**Calculated volume per atom and minimum direct gap of crystals that contain tungsten**

For 17 crystals that contain tungsten we ran PBEsol calculations in VASP 6.6.1. The table shows the resulting volume per atom and minimum direct gap.

| crystal | structure | volume per atom (Å³) | minimum direct gap (eV) |
|---|---|---|---|
| ZnWO4 | P2/c | 10.965 | 2.843 |
| W2TeO9 | Cmmm | 14.872 | 1.373 |
| AlAgW2O8 | C2/c | 11.141 | 1.881 |
| Ca2WTeO8 | I-4 | 12.878 | 2.808 |
| ScCuW2O8 | C2/c | 11.277 | 1.001 |
| WSnO4 | Pnna | 13.601 | 0.997 |
| Sr2MgWO6 | Fm-3m | 12.331 | 2.917 |
| Cd2WGeO6 | R3 | 13.484 | 1.504 |
| WSiGe2O8 | P3 | 20.219 | 3.046 |
| Hf2WMoO10 | Pm | 12.722 | 1.201 |
| WMoTeO9 | P3m1 | 13.624 | 1.573 |
| WTeO6 | Cmmm | 14.767 | 1.061 |
| WO3 | Im-3 | 13.810 | 0.462 |
| WMoO6 | P2_1/c | 13.259 | 0.304 |
| Li2TiWO6 | P4/m | 10.547 | 1.923 |
| W2MoO9 | Cmmm | 15.019 | 0.997 |
| WSi3Pb3O12 | R3 | 16.392 | 3.791 |

In this table there is no clear relation between minimum direct gap and volume per atom.